### Table of density of states near the Fermi level and Fermi velocity for crystals of three elements

I calculated the density of states near the Fermi level and Fermi velocity of 6 crystals of three elements with MS-B86bl in VASP, and the table below lists the results.

| crystal | structure | DOS within 0.2 eV of the Fermi level (states/eV per atom) | mean Fermi velocity (×10⁵ m/s) |
|---|---|---|---|
| TaNbN2 | P-3m1 | 0.259 | 4.43 |
| Hf2AlN | R-3m | 0.330 | 5.33 |
| Zr2AlN | R-3m | 0.360 | 4.77 |
| Ti2AlN | R-3m | 0.443 | 3.51 |
| MnCo2Pb | Heusler | 0.564 | 4.20 |
| Nb2AlN | R-3m | 0.677 | 2.67 |

I see the density of states near the Fermi level and the Fermi velocity moving in opposite directions in most cases: a crystal with a higher density of states near the Fermi level usually has a lower Fermi velocity. Compare Hf2AlN with TaNbN2: the first has the higher density of states near the Fermi level (0.330 states/eV per atom against 0.259 states/eV per atom) and still the higher Fermi velocity (5.33 ×10⁵ m/s against 4.43 ×10⁵ m/s).

The highest density of states near the Fermi level here belongs to Nb2AlN, at 0.677 states/eV per atom. At the other end is TaNbN2, with 0.259 states/eV per atom. The series Ti2AlN 0.443 states/eV per atom, Zr2AlN 0.360 states/eV per atom, Hf2AlN 0.330 states/eV per atom shows the density of states near the Fermi level falling with each heavier element of the group.